**A table of effective electron mass and minimum optical phonon frequency for crystals of four elements**

Below are 9 crystals of four elements with their effective electron mass and minimum optical phonon frequency, each calculated with r2SCAN+D3(BJ) using VASP.

| crystal | structure | electron mass (mₑ) | min. optical phonon at Γ (cm⁻¹) |
|---|---|---|---|
| AlBPN | P-6m2 | 0.2 | −67.27 |
| Ga4TeSe2S | P3m1 | 0.2 | −31.40 |
| HfSnSe2S2 | P3m1 | 0.4 | 19.48 |
| Al4TeSe2S | P3m1 | 0.5 | 21.98 |
| Mo2TeSeS2 | P3m1 | 0.7 | 28.80 |
| Bi4Te4SeS | P2/m | 0.1 | 35.40 |
| Mg2Ga2Te2S3 | P-3m1 | 0.3 | 37.13 |
| Al3GaSb2P2 | P-4m2 | 0.4 | 40.02 |
| BiSbTe2Se | P2/m | 0.1 | 40.66 |

In this table, BiSbTe2Se has the highest minimum optical phonon frequency, at 40.66 cm⁻¹, and AlBPN the lowest, at −67.27 cm⁻¹. The effective electron mass and the minimum optical phonon frequency do not show any clear connection across these crystals. A word on reading the phonon table: frequencies are imaginary wherever a negative number is shown, and that tells us the structure is unstable in this form.